## Calculated formation energy and density of crystals that contain silicon

Here we collect the formation energy and density of 12 crystals that contain silicon. The values come from calculations with PBEsol, run in VASP.

| crystal | structure | formation energy (eV/atom) | density (g/cm³) |
|---|---|---|---|
| Na2Ga2SiGe3O12 | P1 | -2.03 | 4.596 |
| Co2Pt5RuSi8 | Cm | -0.73 | 10.661 |
| NbRuSi | half-Heusler | -0.33 | 7.348 |
| CoRu3Si3Ge | Pm | -0.51 | 8.183 |
| LaPt2Si2 | I4/mmm | -1.07 | 10.861 |
| SiPb3 | P3m1 | 0.44 | 7.708 |
| SiSn | Pmm2 | 0.15 | 4.544 |
| TiMoSi4 | P2_1/m | -0.44 | 5.067 |
| WSiGe | Fdd2 | -0.08 | 11.125 |
| EuSiN2 | P3m1 | -0.81 | 6.417 |
| HfTi3Si4 | Pmmm | -0.58 | 6.060 |
| LaNiPtSi2 | I4mm | -0.92 | 8.746 |

The formation energy ranges from -2.03 eV/atom for Na2Ga2SiGe3O12 to 0.44 eV/atom for SiPb3. The density and the formation energy appear unrelated in this table. Na2Ga2SiGe3O12 and SiSn match closely in density (4.596 g/cm³, 4.544 g/cm³). Yet the formation energy of Na2Ga2SiGe3O12 is -2.03 eV/atom, while that of SiSn is 0.15 eV/atom.